Given below are band gap and effective electron mass of 7 crystals that contain arsenic, as calculated with PBEsol using GPAW. Structures were relaxed beforehand with PBE, not with the method used here. The mean atomic mass column is fixed by composition and is not a result of the calculations.

| crystal | band gap (eV) | electron mass (mₑ) | mean atomic mass (u) |
|---|---|---|---|
| Sb2AsPO8 (C2) | 3.2 | 0.976 | 39.78 |
| GaAsO4 (P3_121) | 3.0 | 0.437 | 34.77 |
| Al3As2P (P3m1) | 1.3 | 0.321 | 43.63 |
| Ga4AsP3 (Cm) | 1.1 | 0.083 | 55.84 |
| AlGa2As2P (Imm2) | 0.9 | 0.071 | 57.87 |
| Al4Sb3As (P-43m) | 0.7 | 0.168 | 68.52 |
| AlGa2As3 (R3) | 0.5 | 0.042 | 65.20 |

A tendency is seen: as the band gap rises, the mean atomic mass mostly falls. Compare Sb2AsPO8 (band gap 3.2 eV, mean atomic mass 39.78 u) with GaAsO4 (band gap 3.0 eV, mean atomic mass 34.77 u). Sb2AsPO8 has the larger band gap, yet the higher mean atomic mass. The largest band gap is found for Sb2AsPO8 (3.2 eV), the smallest for AlGa2As3 (0.5 eV).